### Calculated volume per atom and formation energy of crystals of space group P-6m2

Listed below are 8 crystals of space group P-6m2 together with their volume per atom and formation energy, as calculated in VASP at the PBE+D3(BJ) level. Unlike the other columns, the mean atomic mass is fixed by the formula and was not computed.

| crystal | mean atomic mass (u) | volume per atom (Å³) | formation energy (eV/atom) |
|---|---|---|---|
| GaHgTe2 | 131.38 | 33.365 | -0.022 |
| AlB2Sb3 | 68.98 | 21.917 | 0.564 |
| HfWSe4 | 113.04 | 21.879 | -0.793 |
| TaBiS4 | 86.36 | 21.291 | -0.475 |
| NbSnS4 | 56.64 | 20.007 | -0.667 |
| TiSeS | 52.97 | 19.595 | -1.125 |
| NbW3Se4S4 | 90.71 | 18.876 | -0.791 |
| WMo3O8 | 49.97 | 11.451 | -1.901 |

Of the crystals listed, GaHgTe2 has the largest volume per atom (33.365 Å³) and WMo3O8 the smallest (11.451 Å³). The formation energy and the volume per atom tend to rise together: a higher formation energy mostly goes with a larger volume per atom. Compare NbSnS4 with HfWSe4. The formation energy is -0.667 eV/atom for NbSnS4 and -0.793 eV/atom for HfWSe4, so NbSnS4 has the higher formation energy, but its volume per atom is smaller: 20.007 Å³ against 21.879 Å³. If we separate out the 3 crystals that contain tungsten, their mean volume per atom comes to 17.402 Å³, compared with 23.235 Å³ for the rest.